Effective electron mass, minimum direct gap and effective hole mass across crystals that contain oxygen

The table below lists the effective electron mass, minimum direct gap and effective hole mass of 9 crystals that contain oxygen, calculated with mBJ in VASP. Each crystal structure had first been relaxed with PBE, and these calculations build on that.

| crystal | electron mass (mₑ) | minimum direct gap (eV) | hole mass (mₑ) |
|---|---|---|---|
| HfCd2PbO6 (I4/m) | 0.3 | 2.5 | 3.17 |
| GePb2O6 (C2) | 0.3 | 1.4 | 2.65 |
| KBiO2 (R-3m) | 0.5 | 2.8 | 2.61 |
| HgSiO3 (C2/m) | 0.4 | 1.7 | 2.22 |
| HfSnO4 (Cmmm) | 0.4 | 3.9 | 2.00 |
| MgTa2SnO8 (Amm2) | 1.3 | 3.6 | 1.82 |
| Zn6CdO7 (Imm2) | 0.3 | 2.1 | 0.90 |
| Cd2SO4 (P2/c) | 0.5 | 3.4 | 0.85 |
| PbSbPO6 (P312) | 0.5 | 4.1 | 0.73 |

The effective electron mass mostly rises along with the minimum direct gap. HfSnO4 does not fit this tendency. Its minimum direct gap is larger than that of KBiO2 (3.9 eV against 2.8 eV), yet its effective electron mass is smaller (0.4 mₑ against 0.5 mₑ). The same break in the trend shows up for HfCd2PbO6 and HgSiO3. Although HfCd2PbO6 has the larger minimum direct gap of the two (2.5 eV versus 1.7 eV), its effective electron mass (0.3 mₑ) is smaller than that of HgSiO3 (0.4 mₑ). Looking at the minimum direct gap, GePb2O6 is at the low end of the table with 1.4 eV and PbSbPO6 at the high end with 4.1 eV.